Using VASP with vdW-DF2, the density and volume per atom were calculated for 14 crystals of two elements. The table below shows what came out. The column with the mean atomic mass is different from the others, because it depends only on the formula and not on any calculation.

\begin{tabular}{lrrrr}
\hline
crystal & structure & density (g/cm³) & mean atomic mass (u) & volume per atom (Å³) \\
\hline
PbSe & rock salt & 7.23 & 143.1 & 32.88 \\
YSb & rock salt & 5.43 & 105.3 & 32.19 \\
PbS & rock salt & 6.75 & 119.6 & 29.41 \\
Mg3Sb2 & P-3m1 & 3.70 & 63.3 & 28.39 \\
CdS & wurtzite & 4.27 & 72.2 & 28.10 \\
SnS2 & CdI2 type & 3.96 & 60.9 & 25.55 \\
HfS2 & CdI2 type & 5.49 & 80.9 & 24.47 \\
GaP & wurtzite & 3.75 & 50.3 & 22.28 \\
Li2Se & antifluorite & 2.73 & 31.0 & 18.83 \\
BaO2 & I4/mmm & 5.14 & 56.4 & 18.25 \\
NbIr & P4/mmm & 13.74 & 142.6 & 17.23 \\
SiC & zinc blende & 3.07 & 20.0 & 10.83 \\
TiO & WC type & 5.12 & 31.9 & 10.35 \\
BN & R3m & 2.18 & 12.4 & 9.44 \\
\hline
\end{tabular}

The density spans a range from 2.18 g/cm³ for BN up to 13.74 g/cm³ for NbIr. These are the lowest and highest values in the table. As a rule, crystals with a higher density also have a higher mean atomic mass, though the rule does not hold in every case.

TiO does not follow this pattern. Its density of 5.12 g/cm³ is higher than the 3.70 g/cm³ of Mg3Sb2, yet its mean atomic mass, 31.9 u, is lower than that of Mg3Sb2 (63.3 u). Density is the mean atomic mass divided by the volume per atom. For Mg3Sb2 the volume per atom is 28.39 Å³, while for TiO it is 10.35 Å³. This difference in volume explains why Mg3Sb2 is less dense than TiO, even with its heavier atoms.